**Worked example: surface energy and mean nearest-neighbour distance of films that contain magnesium**

We start with a table of 9 films that contain magnesium. Its columns show the surface energy and mean nearest-neighbour distance, each calculated with the chgnet package at the CHGNet 0.3.0 level.

\begin{tabular}{lrrrr}
\hline
crystal & crystal structure & film & surface energy (J/m²) & mean nearest-neighbour distance (Å) \\
\hline
Sr2MgWO6(100) & I4/m & 8.2 Å & 1.148 & 2.0070 \\
MgSnO3(11-20) & R-3 & 5.3 Å & 0.973 & 2.0214 \\
Mg3ZnO4(110) & P4/mmm & 8.5 Å & 0.727 & 2.1124 \\
MgAlGaO4(11-20) & R3m & 4.7 Å & 0.620 & 1.8404 \\
MgZnO2(110) & P4/mmm & 17.0 Å & 0.562 & 2.1256 \\
Mg3Cd(10-11) & P6\_3/mmc & 3.7 Å & 0.463 & 3.0514 \\
MgAg3(111) & Cu3Au type & 9.6 Å & 0.368 & 2.8975 \\
MgTe2(111) & Pa-3 & 4.1 Å & 0.322 & 2.7537 \\
Mg3ZnCd2Te6(010) & Cm & 20.4 Å & 0.142 & 2.7477 \\
\hline
\end{tabular}

Of the crystals in the table, Mg3Cd(10-11) has the largest mean nearest-neighbour distance, at 3.0514 Å, and MgAlGaO4(11-20) has the smallest, at 1.8404 Å. Broadly speaking, where the mean nearest-neighbour distance is larger, the surface energy is lower. Not every pair follows this. The surface energy of Mg3Cd(10-11) (0.463 J/m²) is higher than that of Mg3ZnCd2Te6(010) (0.142 J/m²), even though Mg3Cd(10-11) has a larger mean nearest-neighbour distance, 3.0514 Å against 2.7477 Å.